# Crystals that contain vanadium: degree of spin polarisation near the Fermi level and density of states near the Fermi level

Using VASP 6.6.1 with PBE, the degree of spin polarisation near the Fermi level and density of states near the Fermi level were calculated for 15 crystals that contain vanadium. The table below shows what came out. The atomic positions and cell shapes come from an earlier relaxation with PBEsol. The mean atomic mass is given for reference. It follows from the formula and is not something the calculations produce.

| crystal | structure | mean atomic mass (u) | degree of spin polarisation (%) | DOS within 0.2 eV of the Fermi level (states/eV per atom) |
|---|---|---|---|---|
| V2Mn2SiGe | P4mm | 52 | 43.15 | 0.7 |
| Ba2VGeS6 | P-3m1 | 59 | 98.61 | 0.4 |
| ZrVSe4 | P4/mmm | 76 | 49.90 | 0.4 |
| VSi3 | Pm-3n | 34 | 59.52 | 0.6 |
| VPb3 | Pm-3n | 168 | 21.56 | 0.8 |
| Hf2VO6 | P-3m1 | 56 | 100.00 | 0.3 |
| LuVO3 | Imma | 55 | 99.89 | 0.5 |
| NbV2MoS6 | R3 | 48 | 17.76 | 0.6 |
| YVO3 | Imma | 38 | 99.80 | 0.5 |
| V3Ni4Si | Pm | 52 | 4.26 | 1.1 |
| SrCaVO4 | I4mm | 35 | 82.66 | 0.3 |
| HfVO4 | I-4m2 | 49 | 97.57 | 0.6 |
| VBO3 | R-3c | 22 | 100.00 | 0.4 |
| V2MnFe | P4/mmm | 53 | 47.54 | 0.9 |
| ZrVN2 | P4/mmm | 43 | 41.09 | 0.7 |

As a rule, crystals with a higher degree of spin polarisation near the Fermi level have a lower density of states near the Fermi level, though the rule does not hold in every case. We can see an exception when we compare LuVO3 with SrCaVO4. LuVO3 has the higher degree of spin polarisation near the Fermi level (99.89 % against 82.66 %), and yet its density of states near the Fermi level of 0.5 states/eV per atom is higher than the 0.3 states/eV per atom of SrCaVO4. The 6 crystals that contain oxygen have a mean degree of spin polarisation near the Fermi level of 96.65 %, while the rest have a mean of 42.60 %.